## The minimum direct gaps of crystals of two elements

The table collects calculated minimum direct gaps for 6 crystals of two elements. The method was PBEsol, and the program Elk 10.4.9. The mean atomic mass is not a result of the calculations. It follows directly from the chemical formula.

```
crystal  structure  minimum direct gap (eV)  mean atomic mass (u)
BaF2      fluorite                     6.88                    58
NaI      rock salt                     3.58                    75
GaP       wurtzite                     1.29                    50
ZnSe      wurtzite                     1.29                    72
In2O3         R-3c                     1.15                    56
FeS2          Pa-3                     0.34                    40
```

The minimum direct gap ranges from 0.34 eV for FeS2 to 6.88 eV for BaF2. By and large, mean atomic mass and minimum direct gap rise together in this table, with a higher mean atomic mass usually meaning a larger minimum direct gap. An exception is NaI: its mean atomic mass is higher than that of BaF2 (75 u against 58 u), yet its minimum direct gap is smaller (3.58 eV against 6.88 eV).